Calculated maximum zone-centre phonon frequency without LO shift, volume per atom and elastic constant C33 for crystals of space group R3m

The values of maximum zone-centre phonon frequency without LO shift, volume per atom and elastic constant C33 shown here for 14 crystals of space group R3m were obtained from calculations with PET-OMat-S, run in UPET 0.3.1.

| crystal | max. phonon at Γ, no LO shift (cm⁻¹) | volume per atom (Å³) | C33 (GPa) |
|---|---|---|---|
| AlGa6Sb7 | 313 | 30.1 | 96.5 |
| Ga4Sb2PN | 559 | 22.8 | 119.6 |
| CoNi3N | 681 | 10.6 | 198.3 |
| Fe2CoPt | 262 | 12.8 | 283.2 |
| BSbN2 | 882 | 10.8 | 161.6 |
| Hf2Ti2CN3 | 644 | 10.9 | 437.6 |
| ZnAl3C3 | 701 | 11.9 | 244.4 |
| ScTaPd2Si2 | 302 | 18.0 | 224.0 |
| TaVC2 | 630 | 12.8 | 272.6 |
| ZrCrSiC | 596 | 13.6 | 250.1 |
| ZrTi2Cr2N5 | 578 | 9.7 | 345.4 |
| RuPbP2 | 367 | 23.2 | 59.1 |
| NaSbSeS | 222 | 24.9 | 51.8 |
| Al2In3Sb4N | 474 | 29.7 | 91.5 |

In maximum zone-centre phonon frequency without LO shift, the table spans from NaSbSeS, at 222 cm⁻¹, up to BSbN2, at 882 cm⁻¹. In most pairs of crystals, the one with the higher maximum zone-centre phonon frequency without LO shift has the smaller volume per atom. The tendency does not hold for ZnAl3C3 and ZrTi2Cr2N5. Although the maximum zone-centre phonon frequency without LO shift of ZnAl3C3 is higher (701 cm⁻¹ compared with 578 cm⁻¹), its volume per atom of 11.9 Å³ is larger than the 9.7 Å³ of ZrTi2Cr2N5. Among the 6 crystals that contain nitrogen, the maximum zone-centre phonon frequency without LO shift averages 636 cm⁻¹. For the remaining crystals, the average is 424 cm⁻¹.